For 19 crystals with the zinc-blende structure, the lattice parameter a and bulk modulus were computed at the r2SCAN level with VASP 6.6.1. The results are collected in the table.

```
crystal	a (Å)	bulk modulus (GPa)
RbF	6.208	19.84
MgTe	6.461	37.87
YSe	6.374	55.18
GeSn	6.130	55.50
AlSb	6.184	55.93
AgSe	5.905	57.42
PdTe	5.995	75.86
AlAs	5.676	76.63
ZnS	5.389	76.92
TiAs	5.738	80.24
GaP	5.452	89.58
AlP	5.472	90.91
CdO	5.094	107.76
ScN	4.885	147.72
HfN	4.882	210.42
AlN	4.367	212.63
TiN	4.584	214.70
TaC	4.818	237.27
NbN	4.749	241.40
```

The lattice parameter a is mostly smaller where the bulk modulus is higher. Against this trend, the lattice parameter a of AlP (5.472 Å) is larger than that of ZnS (5.389 Å), even though the bulk modulus of AlP (90.91 GPa) is higher than that of ZnS (76.92 GPa). Of all entries, the bulk modulus is highest for NbN (241.40 GPa) and lowest for RbF (19.84 GPa). Along AlN 212.63 GPa, AlP 90.91 GPa, AlAs 76.63 GPa, AlSb 55.93 GPa, where only one element changes down a group of the periodic table, the bulk modulus decreases steadily.